Films that contain cobalt: maximum atomic spin moment, work function, density of states near the Fermi level and surface energy

For 14 films that contain cobalt, the maximum atomic spin moment, work function, density of states near the Fermi level and surface energy were computed at the PBE level in GPAW and are listed here.

```
crystal          crystal structure    film  max. spin moment of an atom (μB)  work function (eV)  DOS within 0.2 eV of the Fermi level (states/eV per atom)  surface energy (J/m²)
MnFe2CoNi2(001)               P2/m  18.3 Å                              3.10                4.81                                                      0.670                   1.86
Al2Co(10-10)                 P-3m1   9.5 Å                              1.51                4.19                                                      0.718                   1.13
AlCoAg(11-20)                 P3m1   7.0 Å                              1.55                4.27                                                      0.740                   1.12
VCo2Si(110)                Heusler   8.0 Å                              0.92                4.66                                                      0.742                   1.89
Al2CoNi(001)                  Cmcm   4.1 Å                              0.00                4.73                                                      0.788                   1.83
CoCu2(0001)                  P-3m1  12.7 Å                              1.64                4.86                                                      0.852                   1.40
ZrTiCoSi2(100)               I-4m2   3.8 Å                              0.08                3.68                                                      0.914                   1.65
FeCoN(100)                  Pmn2_1   5.6 Å                              2.33                4.60                                                      1.092                   1.57
CoCu3(110)                   Fm-3m   8.1 Å                              1.61                4.66                                                      1.118                   1.44
AlCo(11-20)                   R-3m   4.1 Å                              1.31                4.11                                                      1.133                   1.91
CoNiCu(11-20)                 P3m1   3.8 Å                              1.92                4.39                                                      1.238                   2.06
CoNiPt(100)                   Imm2   5.3 Å                              2.07                4.74                                                      1.251                   2.10
Fe2CoNi(110)                P4/mmm   3.6 Å                              2.86                4.69                                                      1.300                   2.34
CoIr(11-20)                   R-3m   6.7 Å                              1.81                4.63                                                      1.458                   2.58
```

As a tendency, a higher surface energy went with a higher density of states near the Fermi level in this table. MnFe2CoNi2(001) and CoCu2(0001) went against the tendency. The surface energy was higher for MnFe2CoNi2(001) (1.86 J/m²) than for CoCu2(0001) (1.40 J/m²), while the density of states near the Fermi level of MnFe2CoNi2(001) (0.670 states/eV per atom) was lower than that of CoCu2(0001) (0.852 states/eV per atom).

Although their surface energies were close, 1.89 J/m² for VCo2Si(110) and 1.91 J/m² for AlCo(11-20), the density of states near the Fermi level differed clearly: 0.742 states/eV per atom against 1.133 states/eV per atom. At the top of the range for density of states near the Fermi level was CoIr(11-20) with 1.458 states/eV per atom. At the bottom was MnFe2CoNi2(001) with 0.670 states/eV per atom.